### Computed formation energy and density of states near the Fermi level of crystals that contain phosphorus

We calculated the formation energy and density of states near the Fermi level of 15 crystals that contain phosphorus. The method was PBEsol, and the program was VASP 6.6.1. The results are in the table.

| crystal | structure | formation energy (eV/atom) | DOS within 0.2 eV of the Fermi level (states/eV per atom) |
|---|---|---|---|
| CaZn2SbP | P3m1 | -0.5221 | 0.05 |
| InCd2PO2 | I4/mmm | -0.5147 | 0.11 |
| SrCaPI | P4/mmm | -1.2550 | 0.14 |
| Li2AlPTe | P4/mmm | -0.5250 | 0.19 |
| ScAl2P3 | P-6m2 | -0.7137 | 0.20 |
| Al2SbP3 | P3m1 | -0.1599 | 0.29 |
| Cu6AsP | P4/mmm | -0.0111 | 0.30 |
| Cu3SbP | Pmm2 | 0.0642 | 0.34 |
| BaAg2AsP | I4mm | -0.4797 | 0.37 |
| LiCu4Sb2P | P4/mmm | -0.0088 | 0.41 |
| TiAlInP3 | P3m1 | -0.3276 | 0.47 |
| Cd3Cu3P4 | P-43m | 0.1198 | 0.49 |
| Cr3P4 | Immm | -0.4063 | 0.55 |
| V2Sb2P3Cl3 | Pmm2 | -0.2192 | 0.67 |
| TaPC2 | R3m | 0.3501 | 0.73 |

Formation energy and density of states near the Fermi level tended to rise together. A higher formation energy usually came with a higher density of states near the Fermi level. Compare Cu3SbP with Cr3P4. The formation energy of Cu3SbP was 0.0642 eV/atom, that of Cr3P4 was -0.4063 eV/atom. The density of states near the Fermi level came to 0.34 states/eV per atom and 0.55 states/eV per atom. So the density of states near the Fermi level of Cu3SbP was lower, against the tendency. The 4 crystals that contain copper had a mean formation energy of 0.0410 eV/atom. The others averaged -0.4339 eV/atom.